This table collects the electron affinity and band gap of 11 single layers that contain sulfur. The values come from PBE0@PBE calculations carried out in GPAW. The geometries come from an earlier relaxation with PBE.

| crystal | electron affinity (eV) | band gap (eV) |
|---|---|---|
| ZrHfPtS6 | 4.3 | 2.850 |
| MgSbS3 | 4.2 | 3.067 |
| AlGa2Se2S | 3.2 | 3.638 |
| Hf3TeSe4S | 4.2 | 1.893 |
| Zr2PtSe3S3 | 4.2 | 2.221 |
| Al2GaSe2S | 3.3 | 3.523 |
| Bi2Sb2Te2SeS3 | 4.5 | 1.380 |
| Zr2Se3S | 4.4 | 2.118 |
| As2S3 | 4.0 | 2.390 |
| Ga2In4Se3S3 | 4.0 | 2.919 |
| Hf3TeSeS4 | 4.3 | 2.284 |

Bi2Sb2Te2SeS3 shows the largest electron affinity of the set, 4.5 eV, and AlGa2Se2S the smallest, 3.2 eV. The electron affinity and the band gap broadly move in opposite directions across the table. ZrHfPtS6 and Hf3TeSe4S depart from this. ZrHfPtS6 has the larger electron affinity (4.3 eV against 4.2 eV), yet its band gap is larger (2.850 eV against 1.893 eV).